We calculated the elastic constant C33 and volume per atom of 12 crystals of space group R3m with SevenNet-0 in SevenNet 0.13.0. The table gives the values.

| crystal | C33 (GPa) | volume per atom (Å³) |
|---|---|---|
| GaAlSb2 | 71.13 | 30.211 |
| In7Sb2P5 | 74.16 | 29.104 |
| Al2In2BiAs3 | 76.92 | 28.353 |
| MgMnS2 | 92.46 | 22.573 |
| Si9Ge | 156.66 | 20.682 |
| ZrTaSiC | 249.21 | 15.121 |
| ZrHfPb2O6 | 176.02 | 14.956 |
| ZrHfSn2O6 | 121.13 | 14.950 |
| ZrHfGe2O6 | 106.41 | 14.588 |
| TaNbSiC | 292.65 | 14.239 |
| Ti4CrFe2Co | 222.62 | 13.217 |
| Hf3TiC3N | 390.96 | 11.771 |

The elastic constant C33 ranged from 71.13 GPa for GaAlSb2 to 390.96 GPa for Hf3TiC3N, so these two crystals had the lowest and the highest elastic constant C33 in the set. Crystals with a higher elastic constant C33 mostly had a smaller volume per atom.

Comparing ZrTaSiC with ZrHfGe2O6 went against the tendency: the elastic constant C33 of ZrTaSiC was higher (249.21 GPa against 106.41 GPa), yet its volume per atom was larger (15.121 Å³ against 14.588 Å³). We compared the 3 crystals that contain carbon with the rest: their mean elastic constant C33 was 310.94 GPa, compared with 121.95 GPa for the others.

It should be kept in mind that calculations of this kind do not establish that every crystal here can be made. Some are known only on paper.